Formation energy and volume per atom of selected crystals of two elements

Below, 11 crystals of two elements with their formation energy and volume per atom, each value calculated at the SCAN level in VASP.

| crystal | structure | formation energy (eV/atom) | volume per atom (Å³) |
|---|---|---|---|
| Pb11Bi | Pmm2 | -0.005 | 30.5 |
| NaSb | P4/mmm | -0.386 | 25.3 |
| Ge5Sn3 | Cm | 0.117 | 27.4 |
| CaGe2 | I4/mmm | -0.190 | 24.3 |
| NaBi | P4/mmm | -0.375 | 27.7 |
| Li3La | Fm-3m | 0.187 | 26.5 |
| RuSi | P6_3/mmc | 0.012 | 16.5 |
| Al2Ga | CdI2 type | 0.019 | 16.4 |
| TiC | WC type | -0.292 | 10.7 |
| PbS2 | I4/mcm | -0.394 | 23.5 |
| CdCu5 | P6/mmm | 0.082 | 13.5 |

There is no discernible trend of formation energy with volume per atom among these entries. With volume per atom at 27.4 Å³ and 27.7 Å³, Ge5Sn3 and NaBi are almost equal there, yet their formation energy differs: 0.117 eV/atom against -0.375 eV/atom. Of all entries, Pb11Bi has the largest volume per atom, at 30.5 Å³. TiC has the smallest, at 10.7 Å³.